### Crystals that contain neodymium: mean nearest-neighbour distance and density

For 11 crystals that contain neodymium, the table gives the mean nearest-neighbour distance and density as calculated with PET-OMat-S using UPET. The mean atomic mass is not a calculated result but follows from the formula.

```
crystal     structure  mean atomic mass (u)  mean nearest-neighbour distance (Å)  density (g/cm³)
NdB6            Pm-3m                 29.87                                 1.85             4.92
Nd2VCrO6       P4/mmm                 48.74                                 2.11             6.74
NdYO3            P3m1                 56.23                                 2.33             6.33
SrNd4PbO8        Amm2                 71.41                                 2.38             6.92
NdMo6Se8          R-3                 90.11                                 2.57             7.10
NdAl4AuGe2       R-3m                 74.30                                 2.65             5.97
NdAlSi         I4_1md                 66.44                                 2.70             5.07
NdS         rock salt                 88.15                                 2.88             6.15
NdSe        rock salt                111.61                                 2.99             6.93
LiNdMgHg        F-43m                 94.02                                 3.16             6.44
KNdTe2           R-3m                109.63                                 3.29             4.76
```

The mean nearest-neighbour distance ranges from 1.85 Å for NdB6 to 3.29 Å for KNdTe2. The mean nearest-neighbour distance and the mean atomic mass mostly rise together across the table. NdAlSi has a larger mean nearest-neighbour distance than NdMo6Se8 (2.70 Å against 2.57 Å). Its mean atomic mass, at 66.44 u, is nevertheless lower than the 90.11 u of NdMo6Se8.